# Computed elastic constant C12, mean nearest-neighbour distance and elastic constant C44 for a set of crystals with the Heusler structure that contain cobalt

For 8 crystals with the Heusler structure that contain cobalt, the elastic constant C12, mean nearest-neighbour distance and elastic constant C44 were calculated with SevenNet-0 using SevenNet, and the results are gathered in the following table.

| crystal | C12 (GPa) | mean nearest-neighbour distance (Å) | C44 (GPa) |
|---|---|---|---|
| LiSc2Co | 48.8 | 2.80 | 10.27 |
| GaFeCo2 | 153.0 | 2.48 | 86.70 |
| TiCo2Sn | 162.7 | 2.64 | 43.27 |
| CoNi2Rh | 217.3 | 2.49 | 124.17 |
| ZnFeCo2 | 146.3 | 2.48 | 85.97 |
| CdFeCo2 | 158.8 | 2.58 | 60.66 |
| InFeCo2 | 177.5 | 2.58 | 55.68 |
| Co2CuSn | 172.0 | 2.57 | 62.44 |

Broadly speaking, the elastic constant C44 falls as the mean nearest-neighbour distance rises in this set, so that crystals with a larger mean nearest-neighbour distance mostly show a lower elastic constant C44. An exception can be seen in CoNi2Rh compared with ZnFeCo2, since CoNi2Rh has a larger mean nearest-neighbour distance (2.49 Å as opposed to 2.48 Å) but a higher elastic constant C44 (124.17 GPa as opposed to 85.97 GPa).